The data set contains 6 crystals with the spinel structure. For each, the lattice parameter a, minimum direct gap and minimum optical phonon frequency were calculated with r2SCAN, using GPAW 26.7.0.

\begin{tabular}{lrrr}
\hline
crystal & a (Å) & minimum direct gap (eV) & min. optical phonon at Γ (cm⁻¹) \\
\hline
Y2ZnSe4 & 11.445 & 0.652 & 53.63 \\
MgAl2S4 & 10.192 & 3.010 & 139.99 \\
CaAl2S4 & 10.567 & 3.050 & 127.46 \\
MgIn2S4 & 10.794 & 2.205 & 53.27 \\
CaY2Se4 & 11.975 & 2.577 & 50.08 \\
ZnAl2S4 & 10.016 & 2.914 & 126.26 \\
\hline
\end{tabular}

The lattice parameter a and the minimum optical phonon frequency broadly move in opposite directions: where the lattice parameter a is larger, the minimum optical phonon frequency is usually lower. One case that departs from this is Y2ZnSe4, whose lattice parameter a of 11.445 Å exceeds the 10.794 Å of MgIn2S4, while its minimum optical phonon frequency of 53.63 cm⁻¹ is higher than the 53.27 cm⁻¹ of MgIn2S4. Separating the 3 crystals that contain aluminium from the others gives mean values of the lattice parameter a of 10.258 Å and 11.405 Å, respectively.